## Crystals that contain indium: calculated formation energies

The following table reports calculated values of the formation energies for 12 crystals that contain indium, obtained at the PBEsol level in SIESTA 5.4.2. The mean atomic mass given in the table is not a calculated result but follows directly from the chemical formula.

| crystal | formation energy (eV/atom) | mean atomic mass (u) |
|---|---|---|
| In2Ni2Bi (P3m1) | 0.027 | 111.2 |
| In8Sb4As3P (P3m1) | -0.108 | 103.8 |
| GaInCu2Te4 (I-4) | -0.140 | 102.8 |
| AlIn6Sb3As4 (R3m) | -0.147 | 98.6 |
| GaInSbP (P3m1) | -0.157 | 84.3 |
| InCu2BSe4 (I-4) | -0.208 | 71.1 |
| Al2In3P4N (R3m) | -0.306 | 53.6 |
| InAlN2 (P4/mmm) | -0.501 | 42.5 |
| LaIn2 (P6_3/mmc) | -0.530 | 122.8 |
| Al2InN3 (Immm) | -0.871 | 35.1 |
| InCuO2 (P3m1) | -0.900 | 52.6 |
| Al3Ga2InN6 (Cm) | -1.058 | 34.9 |

On the whole, the mean atomic mass and the formation energy rise together: where the mean atomic mass is higher, the formation energy is usually higher too. A counterexample is provided by LaIn2, whose mean atomic mass is higher than that of AlIn6Sb3As4 (122.8 u against 98.6 u) while its formation energy is lower (-0.530 eV/atom against -0.147 eV/atom). With almost matching mean atomic masses of 53.6 u and 52.6 u, Al2In3P4N and InCuO2 nonetheless differ distinctly in formation energy (-0.306 eV/atom versus -0.900 eV/atom).